For 12 crystals of space group Pmm2, the longitudinal speed of sound and bulk modulus were calculated with PBEsol. The calculations were run in GPAW 26.7.0, and the results are collected in the table.

| crystal | longitudinal speed of sound (km/s) | bulk modulus (GPa) |
|---|---|---|
| Mg3CdTe2SeS | 3.978 | 44 |
| GaIn3Sb4 | 3.633 | 46 |
| Cd4Te3S | 3.393 | 46 |
| AlIn3Sb4 | 3.773 | 47 |
| Zn3CdTe3Se | 3.724 | 50 |
| Cd4TeS3 | 3.861 | 56 |
| Cd3HgSe2S2 | 3.630 | 57 |
| Al8BiAs7 | 5.319 | 68 |
| Al4SbAsP2 | 6.154 | 73 |
| Al8As7P | 6.007 | 74 |
| Si11Ge | 8.150 | 92 |
| TiTaGe2 | 5.093 | 159 |

For TiTaGe2, a bulk modulus of 159 GPa is calculated, which is the highest in the table. The lowest bulk modulus is that of Mg3CdTe2SeS, 44 GPa. In general, the bulk modulus is higher where the longitudinal speed of sound is higher. This does not hold for every pair. Mg3CdTe2SeS has a higher longitudinal speed of sound than Cd3HgSe2S2 (3.978 km/s against 3.630 km/s), but a lower bulk modulus (44 GPa against 57 GPa). The 5 crystals that contain cadmium have a mean bulk modulus of 51 GPa, the others one of 80 GPa.